r2SCAN+D3(BJ) calculations performed in GPAW provide the band gaps of the 9 crystals that contain bismuth collected here. No calculation is needed for the mean atomic mass, which follows from the composition given by the formula.

| crystal | structure | band gap (eV) | mean atomic mass (u) |
|---|---|---|---|
| Lu2Bi2AsCl | P3m1 | 0.000 | 146.38 |
| BiSe2 | C2/m | 0.973 | 122.31 |
| Bi2TeS2 | R-3m | 1.369 | 121.94 |
| BiBr3 | P2_1/c | 3.049 | 112.17 |
| BiSBr | Pnma | 2.290 | 106.98 |
| BiSb3Se6 | Cm | 0.278 | 104.81 |
| Bi4Sb4TeSe5S6 | Pm | 0.341 | 101.89 |
| Bi2BrClO2 | Imma | 2.671 | 94.22 |
| CuBiPCl | P3m1 | 0.638 | 84.74 |

Among these crystals, BiBr3 has the largest band gap (3.049 eV) and Lu2Bi2AsCl the smallest band gap (0.000 eV). No clear relation between band gap and mean atomic mass is apparent in this table. For the crystals that contain bromine, 3 in number, the band gap averages 2.670 eV. The others average 0.600 eV.